**Crystals of space group Imm2, maximum atomic spin moments**

Calculated maximum atomic spin moments for 13 crystals of space group Imm2 (PBEsol, Quantum ESPRESSO). Mean atomic masses were taken from the formulae and are not outputs of the runs.

```
crystal    max. spin moment of an atom (μB)  mean atomic mass (u)
CuIrF8                                 0.85                    41
Fe3PtB4                                1.24                    51
YCr5Fe7                                1.74                    57
Cd3Cu4O7                               0.07                    50
CoPdPt                                 2.06                   120
BaSrNiO3                               0.08                    55
Fe3CoB4                                1.49                    34
TaNbCr2O8                              2.29                    42
V4Mn4N                                 0.82                    49
Zn2NiO3                                1.27                    40
CrReW2O12                              0.29                    50
Nb2CrCN2                               1.66                    46
HfVN2                                  0.37                    64
```

Between the mean atomic mass and the maximum atomic spin moment there is no clear connection in this set.